Calculated distance to the site's neighbours and change in volume per atom for point defects in crystals that contain oxygen

For 11 point defects in crystals that contain oxygen, we calculated the distance to the site's neighbours and change in volume per atom with PBEsol, running the unnamed code. Here is what came out.

| crystal | crystal structure | defect | mean distance to neighbours (Å) | change in volume (%) |
|---|---|---|---|---|
| Na7Al3O8 | P-1 | Ga-doped, cell of 36 atoms | 1.86 | 0.67 |
| Ti2MnFeO6 | R3 | Sn-doped, cell of 40 atoms | 2.08 | 1.85 |
| Sr3MoO6 | P2_1/c | S-doped, cell of 40 atoms | 2.51 | 2.09 |
| TiO2 | Imma | Sb-doped, +3% biaxial strain in the (100) plane, cell of 30 atoms | 1.99 | 1.46 |
| Na2CO3 | C2/m | 25% B | 1.36 | 1.02 |
| LiNbO3 | R-3 | K-doped, cell of 40 atoms | 2.47 | 5.45 |
| CrReO4 | P-43m | 6.25% N | 1.81 | -1.11 |
| SiO2 | P4_12_12 | 25% Fe | 1.77 | -1.11 |
| TiIrO4 | Cmmm | F-doped, cell of 24 atoms | 2.09 | 1.03 |
| In2Si2O7 | C2/m | 25% Nb | 1.87 | 6.64 |
| YAlO3 | Pnma | 8.33% P | 2.28 | 8.86 |

Ga-doped Na7Al3O8 and In2Si2O7 with 25% Nb have almost the same distance to the site's neighbours (1.86 Å and 1.87 Å), but their change in volume per atom differs clearly, 0.67 % against 6.64 %. On the whole, the change in volume per atom follows the distance to the site's neighbours upward, although some crystals may not fit the trend. F-doped TiIrO4 and In2Si2O7 with 25% Nb go against this. The distance to the site's neighbours of F-doped TiIrO4 is larger (2.09 Å versus 1.87 Å), but its change in volume per atom, 1.03 %, is smaller than the 6.64 % of In2Si2O7 with 25% Nb.